The following table gives density, lattice parameter a, density of states near the Fermi level and formation energy for 6 crystals of space group P-3m1 that contain tantalum. Each value is a calculated one. The method is PBEsol, and the program is CP2K.

```
crystal	density (g/cm³)	a (Å)	DOS within 0.2 eV of the Fermi level (states/eV per atom)	formation energy (eV/atom)
TaNbN2	11.741	2.906	0.283	-1.2176
Ta2VC3	12.176	3.082	0.384	-0.6458
HfTaN2	14.451	2.979	0.398	-1.3807
TiTaN2	10.508	2.907	0.528	-1.4477
TaMoC2	11.508	2.976	0.558	-0.1359
Hf2Ta	14.485	3.068	1.256	0.1694
```

The density and the lattice parameter a tend to rise together. A higher density usually goes with a larger lattice parameter a. TaNbN2 and TiTaN2 break the pattern. The density is 11.741 g/cm³ for TaNbN2 and 10.508 g/cm³ for TiTaN2. The lattice parameter a is 2.906 Å for TaNbN2 and 2.907 Å for TiTaN2, so that of TaNbN2 is smaller. Ta2VC3 has the largest lattice parameter a in the table, 3.082 Å. TaNbN2 has the smallest, 2.906 Å.